Values: Grüneisen parameter, entropy at 298 K, elastic constant C12 and Poisson's ratio of 9 crystals of two elements, obtained from PBEsol calculations run in VASP 6.6.1.

```
crystal  structure  Grüneisen parameter at 300 K  entropy at 298 K (J/(K·mol of atoms))  C12 (GPa)  Poisson's ratio
OsSe2         Pa-3                           1.5                                  28.17      79.94             0.24
Zr3Sn        Pm-3n                           1.6                                  38.94      66.65             0.33
BaH2      fluorite                           0.8                                  19.58      20.74             0.26
NiSe2         Pa-3                           1.7                                  33.93      76.46             0.31
Al3Pt        P-6m2                           2.0                                  30.23      92.18             0.38
RhTe     NiAs type                           2.3                                  40.22     127.06             0.37
Hf2Cd       I4/mmm                           1.4                                  42.88      27.87             0.30
TaAl2       P6/mmm                           1.7                                  29.12     143.08             0.34
Si7C         P-4m2                           0.4                                  18.13      57.12             0.25
```

The highest elastic constant C12 belongs to TaAl2 (143.08 GPa), the lowest to BaH2 (20.74 GPa). In most pairs of crystals, the one with the larger Grüneisen parameter also has the higher elastic constant C12. Compare Al3Pt and TaAl2: the Grüneisen parameter is 2.0 against 1.7, so larger for Al3Pt, but the elastic constant C12 of Al3Pt, 92.18 GPa, is lower than the 143.08 GPa of TaAl2.